Table of maximum shift of a host atom and outward shift of the neighbours for silicon vacancies

The following data cover 8 silicon vacancies. For each, the table gives the maximum shift of a host atom and outward shift of the neighbours, calculated with Tersoff in LAMMPS 22 Jul 2025.

| crystal | crystal structure | defect | max. shift of a host atom (Å) | mean outward shift of neighbours (Å) |
|---|---|---|---|---|
| Si7Ge5 | Cm | Si vacancy (site 5 of 7), cell of 35 atoms | 0.3 | 0.2 |
| Si4Ge3 | Cm | Si vacancy (site 2 of 8), cell of 27 atoms | 0.2 | 0.1 |
| Si7Ge | Pm | Si vacancy (site 5 of 7), cell of 31 atoms | 0.9 | −0.3 |
| Si13Ge | R3m | Si vacancy (site 3 of 13), cell of 41 atoms | 0.6 | −0.1 |
| Si3Ge5 | R3m | Si vacancy (site 2 of 3), cell of 31 atoms | 0.1 | 0.1 |
| Si5Ge2 | R3m | Si vacancy (site 3 of 10), cell of 41 atoms | 2.5 | −0.6 |
| Si5C3 | Cm | Si vacancy (next to 4 C), cell of 31 atoms | 0.5 | 0.5 |
| SiO2 | C2 | Si vacancy (site 1 of 2), cell of 35 atoms | 0.8 | −0.1 |

The maximum shift of a host atom ranges from 0.1 Å for the Si vacancy in Si3Ge5 to 2.5 Å for the Si vacancy in Si5Ge2. Broadly, the maximum shift of a host atom moves against the outward shift of the neighbours: a larger outward shift of the neighbours mostly goes with a smaller maximum shift of a host atom. One exception is the Si vacancy in Si5C3. Its outward shift of the neighbours is larger than that of the Si vacancy in Si3Ge5 (0.5 Å against 0.1 Å), yet its maximum shift of a host atom is larger (0.5 Å against 0.1 Å).